**Calculated shear modulus and Poisson's ratio for crystals with the zinc-blende structure that contain selenium**

For 6 crystals with the zinc-blende structure that contain selenium, the table gives the shear modulus and Poisson's ratio. These values come from calculations with r2SCAN, carried out in GPAW.

| crystal | shear modulus (GPa) | Poisson's ratio |
|---|---|---|
| YSe | 9 | 0.421 |
| CuSe | 12 | 0.429 |
| HgSe | 13 | 0.377 |
| CdSe | 15 | 0.365 |
| ZnSe | 31 | 0.298 |
| BeSe | 57 | 0.218 |

As a rule, though not a strict one, the crystals with a higher shear modulus are those with a lower Poisson's ratio. CuSe does not fit this tendency: its shear modulus is higher than that of YSe (12 GPa against 9 GPa), yet its Poisson's ratio is higher (0.429 against 0.421).

The shear modulus spans from 9 GPa for YSe up to 57 GPa for BeSe. With one element exchanged for its heavier group partner each time, the shear modulus goes down throughout: ZnSe 31 GPa, CdSe 15 GPa, HgSe 13 GPa.